Entries: 9 films that contain gallium. Columns: electron affinity, band gap and ionisation energy, as calculated with r2SCAN in GPAW. Before these runs, all structures were relaxed using PBE.

| crystal | crystal structure | film | electron affinity (eV) | band gap (eV) | ionisation energy (eV) |
|---|---|---|---|---|---|
| Ga3As2P(010) | Imm2 | 12.0 Å | 3.955 | 1.3 | 5.29 |
| GaP(110) | zinc blende | 3.9 Å | 3.670 | 2.2 | 5.89 |
| Al2Ga2InAs5(010) | Cm | 6.2 Å | 4.743 | 0.7 | 5.40 |
| AlGa2N3(010) | Imm2 | 14.3 Å | 3.646 | 2.5 | 6.12 |
| GaN(10-10) | wurtzite | 13.9 Å | 4.020 | 1.9 | 5.95 |
| AlGa2P2N(100) | Imm2 | 7.3 Å | 4.600 | 0.8 | 5.37 |
| AlGaAsN(11-20) | P3m1 | 7.2 Å | 4.496 | 0.8 | 5.25 |
| GaAs(110) | zinc blende | 14.2 Å | 4.068 | 1.1 | 5.19 |
| Ga3BiAs2(100) | I-4m2 | 8.5 Å | 4.018 | 0.5 | 4.52 |

The band gap spans 0.5 eV (Ga3BiAs2(100)) to 2.5 eV (AlGa2N3(010)). Where the ionisation energy is higher, the band gap is larger in most cases.

Al2Ga2InAs5(010) and GaAs(110) run against this: Al2Ga2InAs5(010) has the higher ionisation energy (5.40 eV against 5.19 eV), yet its band gap is smaller, 0.7 eV against 1.1 eV. Crystals that contain arsenic, 5 in all, show a mean band gap of 0.9 eV. For the others the mean is 1.9 eV.